### Ionisation energy, electron affinity and band gap of films that contain phosphorus

We calculate the ionisation energy, electron affinity and band gap of 9 films that contain phosphorus with PBE, using CP2K 2026.2, and collect the results in the table below. We take the structures from an earlier relaxation with LDA.

```
crystal             crystal structure                   film  ionisation energy (eV)  electron affinity (eV)  band gap (eV)
Ga5AsP2N2(11-20)                  R3m                  7.2 Å                   5.210                    4.14            1.1
In2SbP(110)                         –  9 Å, P at the surface                   4.862                    4.29            0.6
Ga3SbAsP(11-20)                  P3m1                  8.0 Å                   4.756                    3.90            0.9
Ga3AsP2(11-20)                   P3m1                  3.9 Å                   5.491                    3.76            1.7
Al2AsP(11-20)                    P3m1                  7.8 Å                   5.774                    3.98            1.8
Ga3SbP2(11-20)                   P3m1                  6.0 Å                   5.134                    4.90            0.2
Al2Ga3As2P3(11-20)                R3m                  3.9 Å                   5.705                    3.84            1.9
GaAlP2(11-20)                    P3m1                  5.7 Å                   5.821                    4.64            1.2
Ga2In2As3P(11-20)                 R3m                 10.2 Å                   4.917                    4.11            0.8
```

As a rule, where the band gap is larger, the ionisation energy is higher too. Compare Ga3SbAsP(11-20) with Ga3SbP2(11-20): Ga3SbAsP(11-20) has the larger band gap, 0.9 eV against 0.2 eV, while its ionisation energy of 4.756 eV is lower than the 5.134 eV of Ga3SbP2(11-20). The tendency also fails for Al2Ga3As2P3(11-20) and GaAlP2(11-20). Al2Ga3As2P3(11-20) reaches a larger band gap than GaAlP2(11-20), 1.9 eV against 1.2 eV, and still ends up with a lower ionisation energy: 5.705 eV compared with 5.821 eV. Of all crystals in the table, Al2Ga3As2P3(11-20) has the largest band gap (1.9 eV) and Ga3SbP2(11-20) the smallest (0.2 eV).